## Lead-doped crystals: substitution energy and distance to the site's neighbours

Using GPAW with PBE, we computed the substitution energy and distance to the site's neighbours of 8 lead-doped crystals. The table gives the values.

```
crystal     crystal structure                                                                defect  substitution energy (eV)  mean distance to neighbours (Å)
BiSeI                    Pnma                                            Pb-doped, cell of 24 atoms                       0.6                             3.05
GaInAs2                   R3m                                            Pb-doped, cell of 28 atoms                       1.1                             2.82
GaCd2CuSe4              I-42m                                            Pb-doped, cell of 32 atoms                       1.1                             2.81
Ga2Pt                  I4/mmm   Pb-doped, −0.8% biaxial strain in the (001) plane, cell of 24 atoms                       1.2                             2.74
Al2TeSe                     –                                     Pb-doped, sheet, cell of 36 atoms                       1.6                             2.93
MgCuP                    Pnma                                            Pb-doped, cell of 24 atoms                       3.3                             2.76
Al4C3                    R-3m                                            Pb-doped, cell of 28 atoms                       4.7                             2.18
AlN                  wurtzite  Pb-doped, −1.5% biaxial strain in the (0001) plane, cell of 36 atoms                       7.0                             2.23
```

The highest substitution energy in the table was found for Pb-doped AlN, at 7.0 eV. The lowest substitution energy was that of Pb-doped BiSeI, at 0.6 eV. The distance to the site's neighbours and the substitution energy mostly moved in opposite directions: where the distance to the site's neighbours was larger, the substitution energy was usually lower. Pb-doped Al2TeSe and Pb-doped GaCd2CuSe4 went against the tendency. The distance to the site's neighbours was larger for Pb-doped Al2TeSe (2.93 Å) than for Pb-doped GaCd2CuSe4 (2.81 Å), while the substitution energy of Pb-doped Al2TeSe (1.6 eV) was higher than that of Pb-doped GaCd2CuSe4 (1.1 eV). Each defect was neutral, and atoms were exchanged with the pure elements in computing its energy.